**Table of maximum atomic spin moment and mean nearest-neighbour distance for films with (110) faces**

All entries in the table come from PBE calculations in Quantum ESPRESSO and give the maximum atomic spin moment and mean nearest-neighbour distance of 12 films with (110) faces.

```
crystal,crystal structure,film,max. spin moment of an atom (μB),mean nearest-neighbour distance (Å)
MnAlAu2(110),Heusler,6.8 Å,4.1,2.7558
ZrMnInAu(110),P4mm,4.9 Å,3.4,2.7345
MnPtSb(110),half-Heusler,6.6 Å,3.9,2.6391
FeRu2Si(110),Heusler,8.3 Å,3.0,2.5074
MnNi2Ge(110),Heusler,8.2 Å,3.7,2.4709
Fe2CoPd(110),P4/mmm,7.8 Å,3.0,2.4667
Fe(110),bcc,10.0 Å,2.6,2.4538
Fe3Ni2(110),I4/mmm,3.5 Å,2.9,2.4309
HfCoSi(110),half-Heusler,10.2 Å,0.0,2.4097
NiMoSi(110),half-Heusler,5.9 Å,0.6,2.3294
Ti2CrN3(110),I4/mmm,8.4 Å,2.7,2.0130
NbCrO4(110),I4_1md,7.0 Å,2.3,1.9057
```

A larger mean nearest-neighbour distance mostly goes with a larger maximum atomic spin moment, though not in every case. HfCoSi(110) runs against this trend: its mean nearest-neighbour distance is larger than that of Ti2CrN3(110) (2.4097 Å against 2.0130 Å), yet its maximum atomic spin moment is smaller (0.0 μB against 2.7 μB). The 3 crystals that contain silicon have a mean maximum atomic spin moment of 1.2 μB, the others one of 3.2 μB. Fe3Ni2(110) and HfCoSi(110) have nearly the same mean nearest-neighbour distance, 2.4309 Å and 2.4097 Å, but their maximum atomic spin moment differs clearly, 2.9 μB against 0.0 μB.